Calculated distance to the site's neighbours and change in volume per atom of point defects in crystals that contain silicon

MACE-MPA-0 calculations performed in MACE provide the distance to the site's neighbours and change in volume per atom of the 9 point defects in crystals that contain silicon collected here.

| crystal | crystal structure | defect | mean distance to neighbours (Å) | change in volume (%) |
|---|---|---|---|---|
| Ni3W2Si | P6_3/mmc | 25% Nb | 2.8151 | 1.56 |
| SiGe | Cmc2_1 | 6.25% Ga, +2.4% biaxial strain in the (10-10) plane | 2.4692 | 0.22 |
| ZrSiO4 | I4_1/a | 12.5% In | 2.3140 | 1.04 |
| Ni7Si4 | P-6m2 | 25% Al | 2.2459 | 2.30 |
| Si5SnC6 | P3m1 | In-doped, cell of 36 atoms | 2.1778 | 2.69 |
| Si3Ge4Sn | Cm | 8.33% B | 2.1698 | -2.40 |
| Si3C | Pmn2_1 | B-doped, cell of 32 atoms | 1.9767 | 1.35 |
| SiGe5N8 | I-4 | 6.25% O | 1.9513 | 1.09 |
| Mg2SiO4 | P-3m1 | N-doped, cell of 42 atoms | 1.6977 | 0.72 |

The distance to the site's neighbours ranges from 1.6977 Å for N-doped Mg2SiO4 to 2.8151 Å for Ni3W2Si with 25% Nb. Distance to the site's neighbours and change in volume per atom do not appear to be related in any clear way here.